Table of crystals that contain aluminium with their band gaps

The table lists the band gaps of 7 crystals that contain aluminium, calculated with optB88-vdW in SIESTA 5.4.2. Unlike the other columns, the mean atomic mass comes from the formula alone, not from the calculations.

| crystal | structure | band gap (eV) | mean atomic mass (u) |
|---|---|---|---|
| HfTi3AlN3 | P-6m2 | 0.0 | 48.9 |
| GaAlN2 | P3m1 | 2.7 | 31.2 |
| Al3InAs4 | P-43m | 1.2 | 61.9 |
| AlGa2AsP2 | P3m1 | 1.1 | 50.5 |
| AlSbO4 | P6_3mc | 2.1 | 35.5 |
| AlCu6Pb | Pmm2 | 0.0 | 76.9 |
| LiScAl6 | Fm-3m | 0.0 | 26.7 |

Across the table, the band gap and the mean atomic mass vary without any evident connection.